We calculated the defect formation energy, maximum shift of a host atom and outward shift of the neighbours of 15 platinum vacancies. The method was PET-OMAD-S, and the runs were done in UPET.

```
crystal     crystal structure                                                                  defect  defect formation energy (eV)  max. shift of a host atom (Å)  mean outward shift of neighbours (Å)
NiPd2PtSi4                 Pm                              Pt vacancy (site 1 of 2), cell of 31 atoms                          2.42                           0.27                                  −0.1
PdPtSi2                P2_1/m                                            Pt vacancy, cell of 31 atoms                          2.33                           0.22                                  −0.1
Pt2SiGe                Pmc2_1              Pt vacancy (next to 4 Ge, 4 Pt and 2 Si), cell of 31 atoms                          1.49                           0.26                                  −0.1
Ti2NiPtSi2             Pmn2_1                                            Pt vacancy, cell of 23 atoms                          2.87                           0.31                                  −0.1
AlPt                CsCl type                                            Pt vacancy, cell of 31 atoms                          1.23                           0.06                                  −0.1
PtIrSi2                P2_1/m                                            Pt vacancy, cell of 31 atoms                          2.50                           0.22                                  −0.1
Pt7Sb                   Fm-3m                            Pt vacancy (next to 12 Pt), cell of 31 atoms                          1.16                           0.06                                  −0.1
AlCuPt2                P4/mmm                                            Pt vacancy, cell of 31 atoms                          2.04                           0.06                                   0.0
PdPt                   P4/mmm  Pt vacancy, −0.75% biaxial strain in the (001) plane, cell of 31 atoms                          1.49                           0.07                                   0.0
PtRu3              Cu3Au type                                            Pt vacancy, cell of 31 atoms                          3.39                           0.04                                   0.0
LiPt                  WC type                                            Pt vacancy, cell of 35 atoms                          2.54                           0.06                                   0.0
Al3Pt2                  P-3m1                                            Pt vacancy, cell of 29 atoms                          0.76                           0.08                                   0.0
PtS                  P4_2/mmc   Pt vacancy, +1.5% biaxial strain in the (001) plane, cell of 31 atoms                          1.67                           0.08                                   0.0
Al6Pt3Ir                 P3m1                              Pt vacancy (site 2 of 3), cell of 29 atoms                          3.00                           0.10                                   0.0
BaPtP                   P2_13                                            Pt vacancy, cell of 23 atoms                          1.82                           0.16                                   0.2
```

Sorting by defect formation energy does not sort the maximum shift of a host atom. The two look unrelated in this set of crystals. In the table, the Pt vacancy in PtRu3 has the highest defect formation energy. That value is 3.39 eV. At the other end sits the Pt vacancy in Al3Pt2, with 0.76 eV. The Pt vacancy in PtIrSi2 and the Pt vacancy in LiPt almost match in defect formation energy: 2.50 eV against 2.54 eV. In maximum shift of a host atom they differ clearly: 0.22 Å against 0.06 Å.